### Computed data for crystals that contain tungsten: formation energy, maximum atomic spin moment and volume per atom

We calculated the formation energy, maximum atomic spin moment and volume per atom of 11 crystals that contain tungsten with PBE+U in VASP. The table collects the results. Mean atomic masses are obtained from the formulas alone and are not results of the calculations.

| crystal | structure | formation energy (eV/atom) | max. spin moment of an atom (μB) | volume per atom (Å³) | mean atomic mass (u) |
|---|---|---|---|---|---|
| GdWClO4 | C2/m | -2.74 | 6.8 | 18.73 | 62.93 |
| Sr2EuWO6 | P2_1/c | -2.99 | 6.7 | 15.29 | 60.70 |
| Ba2FeWO6 | I4/mmm | -2.68 | 3.7 | 14.12 | 61.03 |
| CsVW2O9 | Cccm | -2.27 | 0.0 | 14.09 | 53.50 |
| Ba3Fe2WO9 | P6_3mc | -2.59 | 4.2 | 14.05 | 56.77 |
| Ba2VWO6 | Fm-3m | -2.83 | 2.5 | 13.98 | 60.54 |
| Rb2VWO6 | P4/mmm | -2.16 | 1.3 | 13.09 | 50.17 |
| NiCuWO4 | Cmcm | -1.31 | 1.8 | 11.92 | 52.87 |
| GdWC4 | Pbam | 0.39 | 7.0 | 11.03 | 64.86 |
| Li4Fe3WO8 | R-3m | -2.01 | 3.7 | 10.04 | 31.70 |
| Li4Ni3WO8 | R-3m | -1.89 | 1.8 | 9.45 | 32.23 |

In the table, the largest maximum atomic spin moment belongs to GdWC4 (7.0 μB) and the smallest maximum atomic spin moment to CsVW2O9 (0.0 μB). In general, the mean atomic mass is higher for crystals whose maximum atomic spin moment is larger. One exception is Li4Fe3WO8, whose maximum atomic spin moment (3.7 μB) is larger than that of CsVW2O9 (0.0 μB) while its mean atomic mass (31.70 u) is lower than that of CsVW2O9 (53.50 u).